For 15 crystals that contain tellurium, the elastic constant C13, mean nearest-neighbour distance and elastic constant C44 were calculated with PBE+D3(BJ) in VASP 6.6.1 and collected in the table below.

| crystal | structure | C13 (GPa) | mean nearest-neighbour distance (Å) | C44 (GPa) |
|---|---|---|---|---|
| Hf2TeSe3 | P-3m1 | 9.4 | 2.717 | 14.6 |
| Sc2Te2ICl | P3m1 | 10.9 | 2.802 | 9.8 |
| GaInTeSe | P-6m2 | 11.1 | 2.612 | 9.4 |
| HfTeSe | P3m1 | 11.6 | 2.732 | 16.3 |
| GaIn3Te4 | P3m1 | 12.6 | 2.761 | 11.7 |
| WMoTe2S2 | P-6m2 | 13.1 | 2.567 | 25.9 |
| TiTeS | P6_3mc | 16.9 | 2.536 | 7.5 |
| LaScTe3 | P3m1 | 20.1 | 2.890 | 2.4 |
| WTeS | R3m | 20.5 | 2.523 | 22.4 |
| BeTe | wurtzite | 22.6 | 2.416 | 34.4 |
| HgTe | P3_221 | 23.5 | 2.756 | 19.0 |
| Bi2Sb2Te3S3 | R3m | 25.4 | 2.860 | 25.9 |
| BiTe | P-3m1 | 30.4 | 3.102 | 39.2 |
| SbTe | P-3m1 | 31.4 | 3.021 | 46.4 |
| ZrGeTe | P4/nmm | 70.7 | 2.844 | 79.7 |

The highest elastic constant C13 in the table belonged to ZrGeTe (70.7 GPa), the lowest to Hf2TeSe3 (9.4 GPa). In most pairs of crystals, the one with the higher elastic constant C13 also had the higher elastic constant C44. LaScTe3 and Hf2TeSe3 did not fit this. The elastic constant C13 of LaScTe3 was higher (20.1 GPa against 9.4 GPa), but its elastic constant C44, 2.4 GPa, was lower than the 14.6 GPa of Hf2TeSe3. The 3 crystals that contain selenium averaged 10.7 GPa in elastic constant C13, while all other crystals averaged 24.8 GPa.